Using MACE at the MACE-MPA-0+D3(BJ) level, we obtain the Poisson's ratio, mean nearest-neighbour distance and formation energy for 12 crystals of four elements. The table below summarizes them.

```
crystal,structure,Poisson's ratio,mean nearest-neighbour distance (Å),formation energy (eV/atom)
HfSiN2O,Cc,0.258,1.725,-1.93
Sb2SeSI2,Pmn2_1,0.297,2.760,-0.53
CsRbAs2O4,Pmc2_1,0.316,2.069,-1.68
InAgI2Br2,P2/m,0.301,2.783,-0.81
NbIBrO,C2,0.262,2.307,-1.67
LaY3I4O4,I4mm,0.201,2.634,-3.04
Bi2Sb2Te3Se3,C2/m,0.287,2.900,-0.28
Lu2GaInO6,P-3m1,0.426,2.138,-2.66
Zn4CdHgS6,Pm,0.352,2.364,-0.71
MgZnSiO4,I2_12_12_1,0.337,1.742,-2.60
GeSn3Se3S5,Pm,0.251,2.555,-0.42
Sr2SnPbO6,Fm-3m,0.285,2.233,-2.16
```

The Poisson's ratio spans a range from 0.201 for LaY3I4O4 to 0.426 for Lu2GaInO6. Across the table, the Poisson's ratio and the mean nearest-neighbour distance vary without a recognizable pattern. The Poisson's ratio hardly separates HfSiN2O from NbIBrO (0.258 against 0.262), but the mean nearest-neighbour distance does: 1.725 Å for HfSiN2O, 2.307 Å for NbIBrO.